**Computed minimum direct gap and effective electron mass for a set of crystals that contain oxygen**

For 10 crystals that contain oxygen, the minimum direct gap and effective electron mass were calculated with MS2, using GPAW. The results are given in the table below. Structural relaxation was done in advance with PBEsol, and these calculations start from the relaxed structures.

```
crystal           minimum direct gap (eV)  electron mass (mₑ)
CdCO3 (R-3c)                        3.979                0.56
SnSiO4 (I-4)                        3.936                0.59
KLi2CuO2 (I4mm)                     3.579                0.97
AlCoO3 (R-3)                        2.740                1.88
ZnTeO4 (F-43m)                      2.149                0.28
GaCuO2 (R-3m)                       2.060                0.48
Ga2CoO4 (spinel)                    1.591                0.29
CdSnO3 (R-3)                        1.437                0.18
SnO2 (rutile)                       1.401                0.19
MnGa2O4 (spinel)                    1.035                0.25
```

In most cases, a larger effective electron mass goes together with a larger minimum direct gap. One exception: AlCoO3 has a larger effective electron mass than CdCO3 (1.88 mₑ against 0.56 mₑ), while the minimum direct gap of AlCoO3 is smaller (2.740 eV against 3.979 eV). A further exception appears for MnGa2O4 and CdSnO3. Although the effective electron mass of MnGa2O4 (0.25 mₑ) is larger than that of CdSnO3 (0.18 mₑ), the minimum direct gap of MnGa2O4, 1.035 eV, is smaller than the 1.437 eV found for CdSnO3. The minimum direct gap ranges from 1.035 eV for MnGa2O4 to 3.979 eV for CdCO3.